Calcium-doped crystals that contain sulfur: computed change in volume per atom and gap between filled and empty levels

We calculate the change in volume per atom and gap between filled and empty levels of 9 calcium-doped crystals that contain sulfur with PBEsol, using the unnamed code, and collect the results in the table below.

```
crystal    crystal structure                      defect  change in volume (%)  gap between filled and empty levels (eV)
Mg2AlAgS4              I-42m  Ca-doped, cell of 64 atoms                  0.93                                      2.30
Cu2ZnSnS4              I-42m  Ca-doped, cell of 32 atoms                  1.13                                      0.00
PbS                rock salt  Ca-doped, cell of 54 atoms                 -0.35                                      0.33
CuInS2                 I-42d  Ca-doped, cell of 32 atoms                  1.00                                      0.00
Sr2GeS4               P2_1/m  Ca-doped, cell of 28 atoms                 -0.95                                      2.15
CdS                rock salt  Ca-doped, cell of 32 atoms                  0.90                                      0.10
Na2PS3                  C2/m  Ca-doped, cell of 36 atoms                  0.72                                      0.00
ZnS                   P6_3mc  Ca-doped, cell of 32 atoms                  2.96                                      2.05
ScTlS2              P6_3/mmc  Ca-doped, cell of 32 atoms                 -1.34                                      0.00
```

Comparing the gap between filled and empty levels with the change in volume per atom, we see no consistent pattern.